I calculated the lattice parameter b, formation energy and volume per atom of 9 crystals of space group Pmmm with MACE-MPA-0+D3(BJ), using MACE, and the values are collected in the table below. The mean atomic mass I list is simply worked out from the formula of each crystal.

\begin{tabular}{lrrrr}
\hline
crystal & b (Å) & formation energy (eV/atom) & volume per atom (Å³) & mean atomic mass (u) \\
\hline
BaSrHfTiO6 & 5.7250 & -3.4708 & 13.357 & 54.7 \\
HfTiO4 & 6.6614 & -3.4473 & 11.555 & 48.4 \\
BaSrZrTiO6 & 5.7549 & -3.3830 & 13.614 & 46.0 \\
HfSiO4 & 6.4185 & -3.0730 & 10.346 & 45.1 \\
SnSiO4 & 6.4117 & -2.1865 & 10.263 & 35.1 \\
SiGe2SnO8 & 6.3036 & -2.0691 & 9.845 & 35.0 \\
ScAl2InN4 & 4.3733 & -0.9881 & 10.338 & 33.7 \\
Al3InN4 & 4.2361 & -0.8794 & 9.505 & 31.5 \\
SiGe3O8 & 6.1889 & -2.1216 & 9.126 & 31.2 \\
\hline
\end{tabular}

The formation energy ranges from −3.4708 eV/atom for BaSrHfTiO6 up to −0.8794 eV/atom for Al3InN4. There is a loose tendency for crystals with a higher formation energy to have a lower mean atomic mass. ScAl2InN4 and SiGe3O8 don't fit the trend. Although ScAl2InN4 has the higher formation energy (−0.9881 eV/atom versus −2.1216 eV/atom), its mean atomic mass is higher: 33.7 u against 31.2 u. I averaged the formation energy separately: −3.4337 eV/atom for the 3 crystals that contain titanium, and −1.8863 eV/atom for the rest.